## Table of crystals that contain phosphorus with volume per atom and density

For 10 crystals that contain phosphorus I calculated the volume per atom and density with LDA, using VASP, and collected the results in the table below.

| crystal | structure | volume per atom (Å³) | density (g/cm³) |
|---|---|---|---|
| Zn3P2 | Pn-3m | 17.22 | 5.0 |
| Ca3SbP | Pm-3m | 29.10 | 3.1 |
| Ga2AsP | R3m | 20.82 | 4.9 |
| TaP | I4_1md | 15.22 | 11.6 |
| BiP | rock salt | 23.60 | 8.4 |
| Ir2P | antifluorite | 14.01 | 16.4 |
| CdSiP2 | I-42d | 20.47 | 4.1 |
| IrP | rock salt | 14.37 | 12.9 |
| ZnSnP2 | I-42d | 21.73 | 4.7 |
| GaP | wurtzite | 19.61 | 4.3 |

Of all the entries, Ir2P has the smallest volume per atom (14.01 Å³), while Ca3SbP has the largest (29.10 Å³). Looking down the columns, crystals with a higher density usually show a smaller volume per atom. Compare BiP with GaP. Although BiP has the higher density, 8.4 g/cm³ against 4.3 g/cm³, its volume per atom of 23.60 Å³ is larger than that of GaP, 19.61 Å³. Why is BiP denser than GaP when its volume per atom is larger? Its atoms are heavier, 120 u on average against 50 u, and that more than makes up for the extra volume. As a rule, LDA underestimates volumes slightly, so the densities come out slightly high.